The table lists the effective hole mass and band gap of 6 sheets that contain sulfur, all calculated with optB88-vdW in CP2K. The calculations start from crystal structures that PBE+D3(BJ) has already relaxed.

```
crystal               form  hole mass (mₑ)  band gap (eV)
Bi2Sb2Te4SeS  single layer             0.5          0.954
WMo2Se4S2         2 layers             1.2          1.193
W2Se3S            2 layers             1.1          1.192
PtS2          single layer             1.8          1.819
ZrHf2S6           2 layers             0.3          1.124
Sn5Se3S7          2 layers             0.4          0.942
```

The effective hole mass is largest for PtS2 and smallest for ZrHf2S6: 1.8 mₑ against 0.3 mₑ. Crystals with a larger effective hole mass mostly have a larger band gap as well. The tendency fails for Bi2Sb2Te4SeS against ZrHf2S6: the effective hole mass of Bi2Sb2Te4SeS is larger (0.5 mₑ versus 0.3 mₑ), and still its band gap is smaller (0.954 eV versus 1.124 eV).